Band gaps for a set of crystals that contain selenium

For 10 crystals that contain selenium, the band gaps were calculated with N12-SX using VASP 6.6.1, and the results are collected in the following table. The crystal structures had been relaxed beforehand with r2SCAN. The mean atomic mass in the table is not a result of the calculations but follows from the formula.

```
crystal     structure  band gap (eV)  mean atomic mass (u)
BeAg2SnSe4        I-4           1.37                  82.4
SiSe2          P3_221           2.64                  62.0
MgTiSe3           R-3           1.08                  61.8
PbSe2          I4/mcm           0.28                 121.7
IrSnSe         P2_1/c           1.02                 130.0
Cu2SiSe3           Cc           1.46                  65.3
TeSeO6            R-3           2.64                  37.8
InCuSe2         P-4m2           0.67                  84.1
MgSiSe3           R-3           1.65                  57.9
MgSnSe3           R-3           0.95                  76.0
```

- Where the mean atomic mass is higher, the band gap is mostly smaller.
- An exception to the tendency is found in IrSnSe and InCuSe2, where the mean atomic mass is higher for IrSnSe (130.0 u versus 84.1 u) while the band gap of IrSnSe is larger (1.02 eV versus 0.67 eV).
- SiSe2 and MgTiSe3 have nearly the same mean atomic mass, 62.0 u and 61.8 u, but clearly different band gap, 2.64 eV and 1.08 eV.